Here we collect 9 crystals of space group P-6m2 that contain sulfur and their volume per atom, shear modulus and transverse speed of sound. Every value was calculated with MACE-MPA-0, using MACE.

```json
[
  {"crystal": "Zr4SeC2S", "volume per atom (Å³)": 16.1, "shear modulus (GPa)": 99, "transverse speed of sound (km/s)": 3.9},
  {"crystal": "V2SiS2N2", "volume per atom (Å³)": 11.7, "shear modulus (GPa)": 67, "transverse speed of sound (km/s)": 3.9},
  {"crystal": "Li6CS", "volume per atom (Å³)": 12.1, "shear modulus (GPa)": 19, "transverse speed of sound (km/s)": 3.6},
  {"crystal": "AlGaIn2S6", "volume per atom (Å³)": 21.2, "shear modulus (GPa)": 31, "transverse speed of sound (km/s)": 2.7},
  {"crystal": "Sc2Se2S", "volume per atom (Å³)": 25.5, "shear modulus (GPa)": 19, "transverse speed of sound (km/s)": 2.3},
  {"crystal": "Y2Se2S", "volume per atom (Å³)": 30.4, "shear modulus (GPa)": 15, "transverse speed of sound (km/s)": 2.0},
  {"crystal": "Y2Te2S", "volume per atom (Å³)": 34.8, "shear modulus (GPa)": 16, "transverse speed of sound (km/s)": 1.9},
  {"crystal": "Lu2Se2S", "volume per atom (Å³)": 28.5, "shear modulus (GPa)": 21, "transverse speed of sound (km/s)": 1.8},
  {"crystal": "La2Se2S", "volume per atom (Å³)": 34.9, "shear modulus (GPa)": 13, "transverse speed of sound (km/s)": 1.7}
]
```

On the whole, the volume per atom and the transverse speed of sound move in opposite directions: a larger volume per atom tends to come with a lower transverse speed of sound. Zr4SeC2S and Li6CS do not follow this. The volume per atom of Zr4SeC2S is larger (16.1 Å³ versus 12.1 Å³), but its transverse speed of sound of 3.9 km/s is higher than the 3.6 km/s of Li6CS. The largest volume per atom in the table belongs to La2Se2S (34.9 Å³), the smallest volume per atom to V2SiS2N2 (11.7 Å³). The volume per atom increases steadily as we step down the group: Sc2Se2S 25.5 Å³, Y2Se2S 30.4 Å³, La2Se2S 34.9 Å³.